**Data on point defects in crystals that contain oxygen: maximum gap near the Fermi level and maximum atomic spin moment**

For 14 point defects in crystals that contain oxygen, the maximum gap near the Fermi level and maximum atomic spin moment were calculated with PBE0@PBE using GPAW, and the results are given below. All calculations use crystal structures relaxed previously with PBEsol.

```
crystal      crystal structure                                      defect  max. gap near the Fermi level (eV)  max. spin moment of an atom (μB)
LaYNb2O8                    C2                  Mo-doped, cell of 24 atoms                                 2.8                              0.72
LaYTa2O8                    P2                   W-doped, cell of 24 atoms                                 3.4                              0.65
SiO2                    P3_121                Si vacancy, cell of 26 atoms                                 3.7                              0.61
KReO4                   I4_1/a            H interstitial, cell of 25 atoms                                 3.1                              0.58
LiTaGeO5                  C2/c                Ta vacancy, cell of 31 atoms                                 2.7                              0.54
ZrO2                  I4_1/amd                Zr vacancy, cell of 29 atoms                                 3.6                              0.38
YCd2BiBr2O4                 Pm                                       25% S                                 2.8                              0.29
Na3NO3                    I4cm                                     8.33% F                                 2.8                              0.26
RbTlO                   P4/nmm                   N-doped, cell of 24 atoms                                 2.0                              0.26
Al2O3                     R-3c                  Pb-doped, cell of 40 atoms                                 3.2                              0.25
ZrHfO4                  P2_1/m                                     12.5% N                                 2.8                              0.22
GeO2                    P3_121                   H-doped, cell of 27 atoms                                 2.9                              0.16
Ba4Nb2O9                P6_3/m  Ba vacancy (site 3 of 3), cell of 29 atoms                                 5.1                              0.16
AlBiO3                     R3c                  Hg-doped, cell of 40 atoms                                 2.6                              0.12
```

The largest maximum atomic spin moment in the table belongs to Mo-doped LaYNb2O8, at 0.72 μB, and the smallest to Hg-doped AlBiO3, at 0.12 μB. The maximum gap near the Fermi level and the maximum atomic spin moment show no clear relation in this table.